Using CP2K with PBE+D3, we calculated the effective hole mass and density of 13 crystals of four elements, and the results are collected in the table.

```
crystal	structure	hole mass (mₑ)	density (g/cm³)
Al3GaSb2As2	Pm	0.1	4.28
MgZn3HgTe5	R3m	0.2	5.65
GaInSeS	R3m	0.2	4.74
B3SbAsP	P3m1	0.3	4.96
BaNa3Sr2P3	Amm2	0.3	3.33
Zn3Cd5SeS7	R3m	0.3	4.68
CuAgHgI4	P222	0.6	5.87
CuCSN	R3m	0.7	2.97
SrCaI2F2	R-3m	0.7	4.05
ZnCdSn2O4	I4mm	1.0	5.57
Na2CuAgI4	P-42m	1.1	4.11
La2LuAlO6	C2/m	1.4	7.43
GaAgH4O4	P2/m	2.5	4.33
```

Here, effective hole mass and density show no consistent connection.